This table records the volume per atom, formation energy and maximum atomic spin moment calculated for 8 crystals that contain boron. VASP was used with PBE throughout. The mean atomic mass was obtained from the formula of each crystal, not from the calculations.

```
crystal	structure	mean atomic mass (u)	volume per atom (Å³)	formation energy (eV/atom)	max. spin moment of an atom (μB)
Ni6Pb5B2	P-62m	108.44	16.66	0.023	0.0
Ta2V2Ni2B	I-4m2	84.57	13.24	-0.246	0.2
La2Fe17B3	R-3m	57.26	12.94	-0.008	2.6
V6BC3	P-3m1	35.25	10.36	-0.415	0.0
V6Ni11B4C	C2/m	45.75	10.28	-0.271	0.1
Mn5B2P	I4/mcm	40.91	9.73	-0.473	1.7
LuCo4B4	P4_2/nmc	50.44	9.51	-0.528	0.0
FeNiB	Cm	41.78	8.96	-0.253	2.1
```

- No crystal in the table had a formation energy above that of Ni6Pb5B2, which was 0.023 eV/atom, or below that of LuCo4B4, which was -0.528 eV/atom.
- Crystals with a higher formation energy mostly had a larger volume per atom as well.
- FeNiB and V6BC3 went against this. With a formation energy of -0.253 eV/atom, FeNiB exceeded V6BC3, at -0.415 eV/atom, yet the volume per atom of FeNiB was 8.96 Å³ and thus smaller than the 10.36 Å³ of V6BC3.